This table holds calculated elastic constant C12, elastic constant C13, elastic constant C33 and lattice parameter a for 6 crystals of space group P4/mmm that contain nitrogen. The calculations used PBE as implemented in SIESTA 5.4.2.

| crystal | C12 (GPa) | C13 (GPa) | C33 (GPa) | a (Å) |
|---|---|---|---|---|
| ScGaN2 | 59 | 127.5 | 310 | 3.130 |
| HfTiN2 | 193 | 109.5 | 574 | 3.134 |
| YAlN2 | 63 | 95.4 | 325 | 3.273 |
| Cr2FeRuN | 162 | 162.6 | 560 | 3.814 |
| La2PN | 53 | 38.5 | 167 | 4.054 |
| Li5GaTeN2 | 10 | 22.0 | 135 | 4.409 |

Where the elastic constant C13 is higher, the lattice parameter a is usually smaller. Compare Cr2FeRuN and HfTiN2: elastic constant C13 162.6 GPa against 109.5 GPa, lattice parameter a 3.814 Å against 3.134 Å. Despite the higher elastic constant C13, Cr2FeRuN has the larger lattice parameter a. Li5GaTeN2 has the largest lattice parameter a in the table (4.409 Å), and ScGaN2 has the smallest lattice parameter a (3.130 Å).